The table holds calculated effective electron mass, volume per atom and band gap for 13 crystals that contain boron. All runs used PBE in VASP.

| crystal | structure | electron mass (mₑ) | volume per atom (Å³) | band gap (eV) |
|---|---|---|---|---|
| AlB3N4 | P-43m | 0.409 | 7.076 | 3.600 |
| Al3In2B3N8 | Pm | 0.349 | 10.003 | 0.838 |
| B3As3N8 | Pm | 0.388 | 10.032 | 0.925 |
| MgZrB2O6 | R-3 | 2.574 | 10.163 | 4.235 |
| ScAl4BN6 | P3m1 | 1.370 | 10.534 | 2.648 |
| Na7LiB4O10 | P1 | 0.540 | 11.572 | 3.673 |
| BSbO4 | P3_121 | 0.487 | 12.132 | 2.246 |
| B6As5N | P31m | 0.339 | 12.357 | 0.920 |
| AgBF4 | Cmcm | 0.655 | 14.456 | 3.098 |
| B6Sb5N | P31m | 0.320 | 15.778 | 0.358 |
| Al2B3As5 | C2 | 0.361 | 17.406 | 0.990 |
| AlGa3B2P6 | Pm | 0.493 | 17.507 | 0.843 |
| KBS2 | R3m | 0.194 | 20.423 | 0.336 |

The largest effective electron mass in the table belongs to MgZrB2O6, at 2.574 mₑ, and the smallest to KBS2, at 0.194 mₑ. As a rule, the effective electron mass is larger where the band gap is larger, with some exceptions.

Al2B3As5 and AlGa3B2P6 do not fit the tendency. With 0.990 eV against 0.843 eV, Al2B3As5 has the larger band gap, while its effective electron mass of 0.361 mₑ is smaller than the 0.493 mₑ of AlGa3B2P6. Averaged over the 3 crystals that contain oxygen, the effective electron mass is 1.200 mₑ, against 0.488 mₑ for the rest. Volumes from PBE are usually slightly larger than measured ones, which makes the densities slightly too low. These calculations do not show whether every one of these crystals can be made, and some exist only on paper.